## Calculated band gaps of crystals of space group R3

Using revPBE+D3(BJ) in GPAW, band gaps were calculated for 10 crystals of space group R3, and the table gives the results. The crystal structures were relaxed beforehand with another method, PBEsol. The column of mean atomic mass follows from the formula alone. Keep in mind that revPBE+D3(BJ) usually gives band gaps smaller than those measured.

| crystal | band gap (eV) | mean atomic mass (u) |
|---|---|---|
| GaAu4Pb | 0.000 | 177 |
| GaAu4Sb | 0.000 | 163 |
| GaAu4Sn | 0.000 | 163 |
| CsLiBi2O6 | 0.000 | 65 |
| KLiBi2O6 | 0.301 | 56 |
| NaLiBi2O6 | 0.650 | 54 |
| LuGa2InO6 | 2.614 | 53 |
| AlIn3O6 | 1.902 | 47 |
| Al3InO6 | 3.818 | 29 |
| Al5BN6 | 4.406 | 19 |

A mean band gap of 3.375 eV belongs to the 3 crystals that contain aluminium. For the remaining crystals it is 0.509 eV. A tendency is clear: where the band gap is larger, the mean atomic mass is mostly lower. Against the trend, the mean atomic mass of LuGa2InO6 (53 u) is higher than that of AlIn3O6 (47 u), even though the band gap of LuGa2InO6 is larger, 2.614 eV against 1.902 eV.